**Calculated maximum atomic spin moment, outward shift of the neighbours and defect formation energy: oxygen vacancies**

In the unnamed code, we ran PBE calculations on 11 oxygen vacancies. The table holds the resulting maximum atomic spin moment, outward shift of the neighbours and defect formation energy.

```
crystal    crystal structure                                                     defect  max. spin moment of an atom (μB)  mean outward shift of neighbours (Å)  defect formation energy (eV)
KNbO3                   P4mm                  O vacancy (6-fold site), cell of 29 atoms                               0.0                                 0.516                         4.502
GaInCuO4                 R3m                 O vacancy (next to 1 Ga), cell of 27 atoms                               0.4                                 0.346                         3.030
Ti3WO8                  Cmmm                  O vacancy (site 1 of 3), cell of 23 atoms                               0.1                                 0.323                         5.032
Ba4FeNiO8                 Pc                  O vacancy (site 8 of 8), cell of 27 atoms                               2.6                                 0.210                         1.412
Hf2FeCuO6                 R3                  O vacancy (3-fold site), cell of 39 atoms                               3.7                                 0.201                         4.387
MgZnW2O8                  P2                  O vacancy (site 3 of 4), cell of 23 atoms                               0.1                                 0.194                         5.865
Mn5O8                   C2/m                  O vacancy (site 2 of 3), cell of 25 atoms                               3.6                                 0.058                         0.864
ZnFeNiO4                Imma  O vacancy (next to 1 Fe, 2 Ni and 1 Zn), cell of 27 atoms                               1.5                                 0.005                         3.055
MnO                     R-3m                                O vacancy, cell of 27 atoms                               4.0                                −0.100                         1.426
NiAgO2                  R-3m                                O vacancy, cell of 27 atoms                               0.8                                −0.109                         1.677
SrCeO3                  P3m1                  O vacancy (9-fold site), cell of 44 atoms                               0.3                                −0.148                         3.616
```

Of all crystals in the table, the O vacancy in MgZnW2O8 has the highest defect formation energy (5.865 eV), and the O vacancy in Mn5O8 has the lowest defect formation energy (0.864 eV). If you compare the defect formation energy and the maximum atomic spin moment column, you will see that a higher defect formation energy mostly goes with a smaller maximum atomic spin moment. One exception is the O vacancy in Hf2FeCuO6, whose defect formation energy of 4.387 eV is higher than the 1.677 eV of the O vacancy in NiAgO2, whilst its maximum atomic spin moment, 3.7 μB, is larger than 0.8 μB. The tendency is broken once more by the O vacancy in MnO and the O vacancy in Mn5O8. Although the defect formation energy of the O vacancy in MnO is higher (1.426 eV against 0.864 eV), the maximum atomic spin moment of the O vacancy in MnO is larger, with 4.0 μB against 3.6 μB.